The values in this table are calculated ionisation energy, electron affinity and minimum direct gap for 9 films with (100) faces that contain oxygen, obtained with r2SCAN as implemented in VASP 6.6.1. Structures used here come from an earlier relaxation with PBE.

| crystal | crystal structure | film | ionisation energy (eV) | electron affinity (eV) | minimum direct gap (eV) |
|---|---|---|---|---|---|
| GeSnO4(100) | Pmn2_1 | 9.3 Å | 7.0 | 6.250 | 0.78 |
| SnO2(100) | rutile | 12.1 Å | 8.5 | 6.572 | 1.91 |
| Cs3Na6B3Se2O7(100) | – | 9 Å, Se at the surface | 3.5 | 1.350 | 2.38 |
| TiO2(100) | rutile | 13.9 Å | 8.0 | 5.402 | 2.57 |
| Ga2O3(100) | C2/m | 6.1 Å | 7.4 | 4.788 | 2.65 |
| RbAlO2(100) | Pna2_1 | 8.5 Å | 3.3 | 0.347 | 2.93 |
| YNbO4(100) | P2_1 | 15.6 Å | 7.1 | 3.944 | 3.27 |
| HfO2(100) | – | 10 Å, O at the surface | 7.3 | 2.762 | 4.59 |
| YClO(100) | P4/nmm | 9.8 Å | 6.2 | 1.343 | 5.26 |

SnO2(100) has the highest ionisation energy, 8.5 eV, while RbAlO2(100) has the lowest, 3.3 eV. The ionisation energy and the electron affinity tend to rise together: a higher ionisation energy usually goes with a larger electron affinity. Compare Ga2O3(100) and GeSnO4(100): the ionisation energy is 7.4 eV for Ga2O3(100) and 7.0 eV for GeSnO4(100), while the electron affinity is 4.788 eV and 6.250 eV. So the crystal with the higher ionisation energy here has the smaller electron affinity.